For 10 crystals of space group C2/m, the volume per atom, Debye temperature and longitudinal speed of sound were calculated with r2SCAN using the unnamed code, and the results are collected in the following table. The column for the mean atomic mass requires no calculation, as its values are determined by the chemical formula alone.

```
crystal,volume per atom (Å³),elastic Debye temperature (K),mean atomic mass (u),longitudinal speed of sound (km/s)
Ba2SrCaLi4Bi4,30.43,213.7,106,3.3
CdPbS2,23.46,237.6,96,3.9
HfZn3AlGa2,17.73,344.4,77,4.7
Ca2Mg4Te3S3,24.40,316.2,55,4.8
HfZn3Al2Ga,17.78,361.3,71,4.9
TaIr5,14.69,416.0,190,5.4
GdGa3O6,12.51,457.3,46,6.0
Sr4GeSnO8,13.84,502.2,48,6.4
Si3Ge,20.73,548.8,39,7.5
TiO2,11.89,625.1,27,8.8
```

On the whole, the longitudinal speed of sound follows the Debye temperature, with crystals of higher Debye temperature mostly showing a higher longitudinal speed of sound. A counterexample is provided by HfZn3AlGa2, whose Debye temperature of 344.4 K is higher than the 316.2 K of Ca2Mg4Te3S3, while its longitudinal speed of sound of 4.7 km/s is lower than that of Ca2Mg4Te3S3, which is 4.8 km/s. Taking the 3 crystals that contain oxygen as one group, their mean longitudinal speed of sound comes to 7.1 km/s, against 4.9 km/s for all other crystals in the table.